**The work function and density of states near the Fermi level of films that contain silicon**

For 10 films that contain silicon we have calculated the work function and density of states near the Fermi level with LDA, using GPAW, and the results are collected in the following table. The crystal structures had been relaxed beforehand with another method, r2SCAN.

| crystal | crystal structure | film | work function (eV) | DOS within 0.2 eV of the Fermi level (states/eV per atom) |
|---|---|---|---|---|
| TiSi(100) | Cmmm | 7.2 Å | 4.113 | 0.705 |
| ZrTiSi2Ge2(100) | C2 | 6.6 Å | 4.371 | 0.598 |
| HfTa2Si6(001) | C222 | 19.9 Å | 4.400 | 0.420 |
| VWSi4(010) | Cmmm | 11.7 Å | 4.490 | 0.589 |
| TiNiSiGe(100) | Pmn2_1 | 7.7 Å | 4.537 | 0.533 |
| TaSiAs(100) | P4/nmm | 10.4 Å | 4.715 | 0.461 |
| TiTaSi4(100) | Amm2 | 3.5 Å | 4.848 | 0.855 |
| Si4SnC(100) | Imm2 | 5.4 Å | 5.007 | 0.380 |
| PdPtSi2(010) | P2_1/m | 7.1 Å | 5.043 | 0.361 |
| CoNi2Si6(100) | I4/mmm | 7.6 Å | 5.116 | 0.258 |

Of all the crystals in the table, TiTaSi4(100) has the highest density of states near the Fermi level, 0.855 states/eV per atom, and CoNi2Si6(100) the lowest, 0.258 states/eV per atom. A larger work function mostly goes together with a lower density of states near the Fermi level in this table, although some crystals depart from this. Compare TiTaSi4(100) with HfTa2Si6(001). The work function is 4.848 eV for TiTaSi4(100) and 4.400 eV for HfTa2Si6(001), so that of TiTaSi4(100) is larger. Even so, the density of states near the Fermi level of TiTaSi4(100), 0.855 states/eV per atom, is higher than that of HfTa2Si6(001), 0.420 states/eV per atom. The 4 crystals that contain titanium have a mean density of states near the Fermi level of 0.673 states/eV per atom, the others one of 0.411 states/eV per atom.